Below are 16 boron-doped crystals with their maximum gap near the Fermi level and change in volume per atom, each calculated in the unnamed plane-wave code using PBE.

<table>
<tr><th>crystal</th><th>crystal structure</th><th>defect</th><th>max. gap near the Fermi level (eV)</th><th>change in volume (%)</th></tr>
<tr><td>ZnSb2O4</td><td>P4_2/mbc</td><td>B-doped, cell of 28 atoms</td><td>2.07</td><td>−7.106</td></tr>
<tr><td>SiO2</td><td>P1</td><td>B-doped, cell of 24 atoms</td><td>5.32</td><td>−6.059</td></tr>
<tr><td>Si3Ge3N8</td><td>Cc</td><td>B-doped, cell of 28 atoms</td><td>3.36</td><td>−4.185</td></tr>
<tr><td>Si2GeO6</td><td>C2</td><td>B-doped, cell of 36 atoms</td><td>4.19</td><td>−3.320</td></tr>
<tr><td>SiSn</td><td>R3m</td><td>B-doped, cell of 30 atoms</td><td>0.35</td><td>−2.763</td></tr>
<tr><td>SiGe</td><td>P2_1</td><td>B-doped, cell of 32 atoms</td><td>0.43</td><td>−2.727</td></tr>
<tr><td>Si3Se2O4</td><td>C2</td><td>B-doped, cell of 27 atoms</td><td>2.41</td><td>−1.975</td></tr>
<tr><td>MgHfSi2O7</td><td>C2</td><td>B-doped, cell of 33 atoms</td><td>4.37</td><td>−1.869</td></tr>
<tr><td>ZnTe</td><td>zinc blende</td><td>B-doped, cell of 32 atoms</td><td>0.92</td><td>−1.727</td></tr>
<tr><td>Na2CO3</td><td>C2/m</td><td>B-doped, cell of 48 atoms</td><td>3.73</td><td>0.546</td></tr>
<tr><td>SnC</td><td>P6_3mc</td><td>B-doped, cell of 36 atoms</td><td>0.48</td><td>0.792</td></tr>
<tr><td>SiGeO4</td><td>Cmmm</td><td>B-doped, cell of 48 atoms</td><td>2.65</td><td>0.925</td></tr>
<tr><td>HfZn2SnO6</td><td>R3</td><td>B-doped, cell of 40 atoms</td><td>2.34</td><td>0.979</td></tr>
<tr><td>Mg3Zn2O5</td><td>Immm</td><td>B-doped, cell of 50 atoms</td><td>2.21</td><td>1.058</td></tr>
<tr><td>Mg2SiSnO6</td><td>R3</td><td>B-doped, cell of 40 atoms</td><td>2.92</td><td>1.428</td></tr>
<tr><td>BeF2</td><td>P3_121</td><td>B-doped, cell of 27 atoms</td><td>7.80</td><td>5.662</td></tr>
</table>

Knowing the maximum gap near the Fermi level of a crystal here says little about its change in volume per atom.